Summary of mean nearest-neighbour distance, minimum optical phonon frequency and maximum zone-centre phonon frequency without LO shift for crystals that contain tin

Using Quantum ESPRESSO 7.5 with PBEsol, we calculated the mean nearest-neighbour distance, minimum optical phonon frequency and maximum zone-centre phonon frequency without LO shift of 7 crystals that contain tin. The table summarizes the values.

| crystal | mean nearest-neighbour distance (Å) | min. optical phonon at Γ (cm⁻¹) | max. phonon at Γ, no LO shift (cm⁻¹) |
|---|---|---|---|
| Ca2ZrSnO6 (Fm-3m) | 2.190 | −232.1 | 868.0 |
| SnSiO4 (F-43m) | 1.663 | −123.9 | 1084.5 |
| MoSnS4 (I-4) | 2.273 | 18.2 | 433.6 |
| Na2SnAs2S6 (P-3) | 2.437 | 62.7 | 372.6 |
| Sr2SnO4 (I4/mmm) | 2.137 | 79.8 | 702.0 |
| HfSnO4 (P2_1/c) | 2.068 | 85.2 | 763.4 |
| Cu3Sn (Cu3Au type) | 2.696 | 110.5 | 206.3 |

The mean nearest-neighbour distance and the maximum zone-centre phonon frequency without LO shift mostly move in opposite directions. A crystal with a larger mean nearest-neighbour distance usually has a lower maximum zone-centre phonon frequency without LO shift. Comparing Ca2ZrSnO6 with Sr2SnO4 shows an exception. The mean nearest-neighbour distance of Ca2ZrSnO6 is larger (2.190 Å against 2.137 Å), while its maximum zone-centre phonon frequency without LO shift is higher (868.0 cm⁻¹ against 702.0 cm⁻¹). Of the crystals in the table, Cu3Sn has the largest mean nearest-neighbour distance, at 2.696 Å, and SnSiO4 has the smallest, at 1.663 Å. Negative values in the phonon frequency table are the usual way of listing imaginary frequencies. Any such entry means the structure, as given, is not stable.